Point defects in crystals that contain zinc: outward shift of the neighbours and maximum shift of a host atom

Listed here are 14 point defects in crystals that contain zinc with their outward shift of the neighbours and maximum shift of a host atom, as calculated with MACE-MPA-0+D3(BJ) in MACE.

```
crystal       crystal structure                                                                        defect  mean outward shift of neighbours (Å)  max. shift of a host atom (Å)
Mg3ZnO4                   Pm-3m                                    O vacancy (next to 6 Mg), cell of 31 atoms                                 0.007                           0.01
MgZn2O3                      Cm                             Mg-on-Zn antisite (site 3 of 4), cell of 36 atoms                                -0.021                           0.04
Zn2CdHgS4                    Cm  Hg-on-Cd antisite, +1% biaxial strain in the (10-10) plane, cell of 32 atoms                                 0.019                           0.05
ZnGa4CdO8                 F-43m                                           Zn-on-Ga antisite, cell of 28 atoms                                 0.081                           0.12
MgZnO2                     R-3m                                                  Mg vacancy, cell of 27 atoms                                 0.168                           0.17
ZnSnO3                      R32                                                  Sn vacancy, cell of 39 atoms                                 0.158                           0.25
Mg3Zn3Cd2Se8               Cmm2                                    Mg vacancy (site 2 of 2), cell of 31 atoms                                -0.200                           0.26
Mg5ZnO6                    Cmmm                                     O vacancy (site 4 of 4), cell of 23 atoms                                -0.048                           0.29
Zn3Cd2SeS4                  R3m                    Zn-on-Cd antisite (next to 3 S and 1 Se), cell of 30 atoms                                -0.162                           0.29
MgZnSe2                    P3m1                                    Se vacancy (site 4 of 6), cell of 35 atoms                                -0.379                           0.40
MgZn2CdO4                   R3m                           O vacancy (next to 1 Cd and 3 Mg), cell of 31 atoms                                -0.090                           0.47
Zn2In2S5                      –                             In vacancy (4-fold site), sheet, cell of 35 atoms                                -0.347                           0.49
Mg4ZnCdO6                    Cm                           O vacancy (next to 1 Cd and 3 Mg), cell of 35 atoms                                -0.078                           0.53
MgZn5Te6                     Cm                                    Te vacancy (site 6 of 6), cell of 23 atoms                                -0.331                           0.96
```

- I find the largest maximum shift of a host atom for the Te vacancy in MgZn5Te6 and the smallest for the O vacancy in Mg3ZnO4, at 0.96 Å and 0.01 Å respectively.
- On the whole, the outward shift of the neighbours is smaller where the maximum shift of a host atom is larger.
- The Mg vacancy in MgZnO2 has a larger maximum shift of a host atom than the O vacancy in Mg3ZnO4 (0.17 Å against 0.01 Å), yet its outward shift of the neighbours is larger: 0.168 Å against 0.007 Å.